Crystals that contain arsenic: formation energy, Young's modulus, Poisson's ratio and longitudinal speed of sound

The table below lists the formation energy, Young's modulus, Poisson's ratio and longitudinal speed of sound of 7 crystals that contain arsenic, as calculated with PET-OMat-S in UPET.

```
crystal	formation energy (eV/atom)	Young's modulus (GPa)	Poisson's ratio	longitudinal speed of sound (km/s)
RuAsP (Pmn2_1)	-0.4819	256.6	0.24	6.461
GaAs (zinc blende)	-0.3316	94.5	0.23	4.674
Al4AsP3 (Pm-3m)	-0.2920	118.6	0.28	6.665
Zn2Ge2AsP3 (C2)	-0.2037	113.4	0.23	5.486
Al2Ga2Sb3As (Cm)	-0.2005	75.0	0.25	4.404
Ga5BAs6 (P3m1)	-0.1710	101.2	0.24	4.867
CrCuAsBr (R3m)	-0.0242	46.9	0.35	3.687
```

As the formation energy increases, the Young's modulus mostly decreases. Not every pair follows this pattern. For Zn2Ge2AsP3 the formation energy is -0.2037 eV/atom and for GaAs it is -0.3316 eV/atom, so Zn2Ge2AsP3 has the higher formation energy, yet the Young's modulus of Zn2Ge2AsP3, 113.4 GPa, is higher than the 94.5 GPa of GaAs. Of the crystals listed, CrCuAsBr has the highest formation energy, -0.0242 eV/atom, and RuAsP the lowest, -0.4819 eV/atom. The 3 crystals that contain phosphorus have a mean formation energy of -0.3259 eV/atom, while the others have one of -0.1818 eV/atom.